# Calculated mean nearest-neighbour distance, elastic constant C12 and elastic constant C13 of crystals of space group I-4m2

In this table, 10 crystals of space group I-4m2 appear with their mean nearest-neighbour distance, elastic constant C12 and elastic constant C13. None of the numbers were measured. All were calculated with r2SCAN in VASP.

```
crystal     mean nearest-neighbour distance (Å)  C12 (GPa)  C13 (GPa)
Zr2SiGeO8                                  1.76      76.84     149.58
GaB2PN2                                    1.78      33.86     132.29
LaNbSiGeO8                                 1.79      56.69     113.95
Al3AsP2                                    2.39      32.88      63.50
Al3As2P                                    2.42      30.46      59.65
Ga2InP3                                    2.40      31.94      58.67
Mg3Hg2S5                                   2.48      36.72      53.19
GaIn2AsP2                                  2.49      27.78      52.55
In3AsP2                                    2.58      27.61      50.66
Si2Sn                                      2.49      24.46      48.62
```

Across the table, a smaller mean nearest-neighbour distance is mostly found in crystals whose elastic constant C13 is higher. Against this tendency, Al3As2P has a higher elastic constant C13 than Ga2InP3 (59.65 GPa against 58.67 GPa) but a larger mean nearest-neighbour distance (2.42 Å against 2.40 Å). Of all entries, In3AsP2 has the largest mean nearest-neighbour distance (2.58 Å) and Zr2SiGeO8 the smallest (1.76 Å).